## Table of mean nearest-neighbour distance and density for crystals of space group Pmm2

Listed below are the calculated mean nearest-neighbour distance and density of 9 crystals of space group Pmm2. The calculations were done with PBEsol in VASP 6.6.1. The mean atomic mass is given for reference. It depends only on the formula and was not computed.

```
crystal	mean atomic mass (u)	mean nearest-neighbour distance (Å)	density (g/cm³)
Zr3HfSe8	90	2.66	6.470
Al6Co2CuPt3	77	2.52	9.794
Ba2Sr3CdO6	62	2.51	5.919
Si5Pb3	95	2.48	5.958
ZnHgSeS	94	2.43	6.580
Ni4Si3Ge	49	2.33	6.946
AlGa3P3N	43	2.21	4.093
Na2HgGeO4	48	2.10	6.665
Ti3NbO8	30	1.87	2.914
```

In most cases, a larger mean nearest-neighbour distance goes together with a higher mean atomic mass. The trend does not hold for Zr3HfSe8 and Si5Pb3. Although Zr3HfSe8 has the larger mean nearest-neighbour distance of the two (2.66 Å against 2.48 Å), its mean atomic mass is lower than that of Si5Pb3 (90 u against 95 u). The tendency is broken again by Al6Co2CuPt3 and ZnHgSeS. For Al6Co2CuPt3 we find a larger mean nearest-neighbour distance than for ZnHgSeS, namely 2.52 Å against 2.43 Å, and yet a mean atomic mass of 77 u, which is lower than the 94 u found for ZnHgSeS. The mean nearest-neighbour distance hardly distinguishes Ba2Sr3CdO6 (2.51 Å) from Si5Pb3 (2.48 Å), but the mean atomic mass does: 62 u against 95 u.